Young's modulus and elastic constant C12 computed for a set of crystals that contain aluminium

The table lists Young's modulus and elastic constant C12 for 9 crystals that contain aluminium, calculated with PBEsol in Quantum ESPRESSO 7.5.

```
crystal                    Young's modulus (GPa)  C12 (GPa)
Al2TeC (R3m)                                  85      39.25
AlHgAsSe (R3m)                                67      39.71
AlAgTe2 (I-42d)                               47      42.76
Al4AsP3 (P3m1)                               109      57.93
AlAgS2 (I-42d)                                58      66.49
Sr2TaAlO6 (Fm-3m)                            286     113.96
AlGaO3 (cubic perovskite)                    191     128.74
YScAlN3 (P3m1)                               306     131.21
TaAlNi2 (Heusler)                            166     189.80
```

- In most pairs of crystals, the one with the higher elastic constant C12 also has the higher Young's modulus.
- The tendency does not hold for AlAgTe2 and Al2TeC. Although the elastic constant C12 of AlAgTe2 is higher (42.76 GPa compared with 39.25 GPa), its Young's modulus of 47 GPa is lower than the 85 GPa of Al2TeC.
- Likewise, TaAlNi2 has the higher elastic constant C12 when set against Sr2TaAlO6, at 189.80 GPa versus 113.96 GPa, while its Young's modulus, at 166 GPa, is lower than the 286 GPa of Sr2TaAlO6.
- For AlGaO3 and YScAlN3, the elastic constant C12 is nearly equal (128.74 GPa against 131.21 GPa), whereas the Young's modulus differs markedly (191 GPa against 306 GPa).
- In Young's modulus, the table spans from AlAgTe2, at 47 GPa, up to YScAlN3, at 306 GPa.